Here are 9 crystals of space group R-3m with their Fermi velocity, net spin moment per atom and degree of spin polarisation near the Fermi level. These values come from PBE calculations run in Quantum ESPRESSO.

```
crystal	mean Fermi velocity (×10⁵ m/s)	net moment per atom (μB)	degree of spin polarisation (%)
Co3Ir	2.9	1.39	44.19
Co2NiRh	2.9	1.23	64.36
FeCo2Ni	2.6	1.63	70.87
CrNi3	2.4	0.28	27.46
CoAg3	4.2	0.44	62.86
FeNi3	2.7	1.14	71.65
CoNi2Pt	3.1	0.84	71.60
MnCuTe2	7.3	1.01	65.95
ZnCoO2	1.3	0.75	99.83
```

If you compare the degree of spin polarisation near the Fermi level column with the Fermi velocity column, there is no clear pattern between them in this set. Of all the entries, CrNi3 has the lowest degree of spin polarisation near the Fermi level (27.46 %), while ZnCoO2 has the highest (99.83 %).